We calculated the minimum direct gaps of 10 crystals of space group R-3 with PBEsol, using CP2K, and collect the values below. Before these calculations, all structures were relaxed with a different method, r2SCAN. No calculation was needed for the mean atomic mass, which follows from the formula.

```
crystal    minimum direct gap (eV)  mean atomic mass (u)
MnSnO3                         0.2                 44.33
MnSiO3                         2.5                 26.20
AlIn3O6                        1.6                 46.74
LaSn2BiO6                      1.2                 68.13
MgHfO3                         5.1                 50.16
LaTaSn2O6                      2.5                 65.33
LiSbO3                         3.1                 35.34
Ba2SrWO6                       3.0                 64.21
Na2MgC2O6                      4.6                 17.30
MnGeO3                         1.2                 35.11
```

Knowing the mean atomic mass of a crystal here says little about its minimum direct gap.